The band gaps of crystals of space group Pm that contain oxygen

I ran LDA calculations in Quantum ESPRESSO for 10 crystals of space group Pm that contain oxygen, and the table collects the resulting band gaps. Unlike the other values, the mean atomic mass comes straight from the chemical formula.

| crystal | band gap (eV) | mean atomic mass (u) |
|---|---|---|
| Ta2VSbO10 | 0.864 | 49.6 |
| Na2H2SeO | 2.129 | 23.8 |
| MgZn3O4 | 1.291 | 35.6 |
| Ta2NbVO10 | 0.850 | 47.6 |
| Zn2AlGa2InO8 | 1.636 | 38.6 |
| ZrTi3O8 | 3.003 | 30.2 |
| CaCdSn2O4 | 0.846 | 56.7 |
| Mg2Sc2AlGaO8 | 3.831 | 25.9 |
| VIrRu2O8 | 0.000 | 47.8 |
| CdCuSn2O4 | 0.000 | 59.7 |

Averaging the band gap gives 0.571 eV for the 3 crystals that contain vanadium and 1.819 eV for all the others. I see a general tendency for the band gap to be smaller when the mean atomic mass is higher. It is a tendency, not a law. The tendency does not hold for CaCdSn2O4 compared with VIrRu2O8. Although the mean atomic mass of CaCdSn2O4 is higher (56.7 u against 47.8 u), its band gap, 0.846 eV, is larger than the 0.000 eV of VIrRu2O8. Band gaps calculated with LDA are usually smaller than measured ones. These calculations do not show which of the crystals can be made in practice. Some of them exist only on paper.